## Computed density of states at the Fermi level and volume per atom: crystals that contain manganese

The table lists density of states at the Fermi level and volume per atom for 6 crystals that contain manganese, calculated with optB88-vdW in SIESTA.

```
crystal           DOS at the Fermi level (states/eV per atom)  volume per atom (Å³)
Mn2SbBr (P3m1)                                            0.6                 24.39
Mn2AsBr (P3m1)                                            0.3                 22.73
Mn2PBr (P3m1)                                             0.5                 21.61
Mn2FePd (P4/mmm)                                          0.7                 13.09
Mn2FeNi (P4/mmm)                                          0.8                 11.74
Mn2FeCo (P4/mmm)                                          0.8                 11.34
```

- Where the density of states at the Fermi level is higher, the volume per atom is usually smaller.
- An exception: Mn2SbBr has a higher density of states at the Fermi level than Mn2AsBr (0.6 states/eV per atom against 0.3 states/eV per atom), while its volume per atom is larger (24.39 Å³ against 22.73 Å³).
- The 3 crystals that contain bromine have a mean density of states at the Fermi level of 0.5 states/eV per atom, the others one of 0.8 states/eV per atom.
- Mn2PBr 0.5 states/eV per atom, Mn2AsBr 0.3 states/eV per atom, Mn2SbBr 0.6 states/eV per atom: only one element changes, down the group, and the density of states at the Fermi level does not move in one direction.